### Computed density, mean nearest-neighbour distance and formation energy for crystals of space group C2/m that contain nitrogen

The following table gives the density, mean nearest-neighbour distance and formation energy for 11 crystals of space group C2/m that contain nitrogen. Every entry is the result of a PBE calculation performed with VASP 6.6.1.

```
crystal	density (g/cm³)	mean nearest-neighbour distance (Å)	formation energy (eV/atom)
Sr2SiN2Cl2	3.08	2.280	-1.38
Sc3B2N5	3.63	1.866	-0.69
Sc6AlN7	4.20	2.193	-1.76
YSc2N3	4.83	2.278	-1.81
Li2Pd2PtSN8	6.15	1.896	0.76
V5WN6	8.05	2.060	-0.95
Zr2Hf2NbN5	9.97	2.217	-1.63
Zr4HfTa2N7	10.23	2.240	-1.52
WMo5N6	10.24	2.174	-0.38
HfTaNb2N4	11.28	2.188	-1.18
Hf3CN2	13.31	2.266	-1.56
```

By and large, formation energy and mean nearest-neighbour distance run against each other in this table. A counterexample: Sr2SiN2Cl2 (formation energy −1.38 eV/atom, mean nearest-neighbour distance 2.280 Å) and Sc6AlN7 (formation energy −1.76 eV/atom, mean nearest-neighbour distance 2.193 Å). The formation energy of Sr2SiN2Cl2 is higher, yet its mean nearest-neighbour distance is larger. The highest formation energy in the table belongs to Li2Pd2PtSN8 and the lowest to YSc2N3. Measured volumes are usually slightly smaller than those obtained with PBE, so the densities given here are likely slightly too low.